Using VASP at the LDA level, we calculated the formation energy and mean nearest-neighbour distance of 9 crystals that contain sulfur. The table summarizes the results.

```
crystal              formation energy (eV/atom)  mean nearest-neighbour distance (Å)
Cd4Te2SeS (C2/m)                          -0.36                                 2.79
Cd2Hg2Te2SeS (Pmm2)                       -0.30                                 2.63
Sn2Se3S (P3m1)                            -0.39                                 2.66
Cs2Mg3SN2 (P6/mmm)                        -0.42                                 2.47
Ni6SbS2 (I4mm)                            -0.35                                 2.25
Cs2Zn2Sb2SeS5 (Cm)                        -0.81                                 2.55
Hg7Te5S2 (Cm)                             -0.15                                 2.66
K5SCl3 (P-62m)                            -1.56                                 2.93
AlInS3 (P6_3/mmc)                         -0.87                                 2.40
```

Among these crystals, the formation energy of Hg7Te5S2 is highest, at -0.15 eV/atom. That of K5SCl3 is lowest, at -1.56 eV/atom. Across these crystals, the mean nearest-neighbour distance does not follow the formation energy in any evident way. The mean formation energy is -0.27 eV/atom among the 3 crystals that contain tellurium and -0.73 eV/atom among the others.